Change in volume per atom and distance to the site's neighbours of point defects in crystals that contain lithium

The table below lists the change in volume per atom and distance to the site's neighbours of 11 point defects in crystals that contain lithium, all calculated with PET-MAD-S 1.6 in UPET 0.3.1.

| crystal | crystal structure | defect | change in volume (%) | mean distance to neighbours (Å) |
|---|---|---|---|---|
| Cs2LiIrC6N6 | Fm-3m | Rb-doped, cell of 32 atoms | -0.4 | 3.83 |
| Ca2LiMg | Heusler | Zr-doped, cell of 32 atoms | -3.1 | 3.23 |
| LiHg3 | P6_3/mmc | Cd-doped, +1.2% biaxial strain in the (0001) plane, cell of 24 atoms | 1.9 | 3.17 |
| LiInSe2 | I4_1/amd | Te-doped, cell of 32 atoms | 1.8 | 2.92 |
| LiCuO | I4/mmm | Cd-doped, cell of 36 atoms | 1.7 | 2.68 |
| LiAl | Fd-3m | 3.12% Zn | -0.5 | 2.67 |
| LiZn | Fd-3m | Ga-doped, cell of 32 atoms | 0.1 | 2.66 |
| Ba2LiOsO6 | Fm-3m | Sb-doped, cell of 40 atoms | 1.5 | 2.00 |
| LiTaO3 | R3c | Sb-doped, cell of 70 atoms | -0.2 | 1.99 |
| Li2Se3C | P6_3/mcm | 16.7% B | 0.9 | 1.95 |
| LiH | R-3m | Mn-doped, −2.4% biaxial strain in the (111) plane, cell of 54 atoms | -0.6 | 1.67 |

The distance to the site's neighbours does not follow the change in volume per atom in any obvious way here. Of all the crystals in the table, Cd-doped LiHg3 has the largest change in volume per atom, 1.9 %, and Zr-doped Ca2LiMg the smallest, -3.1 %.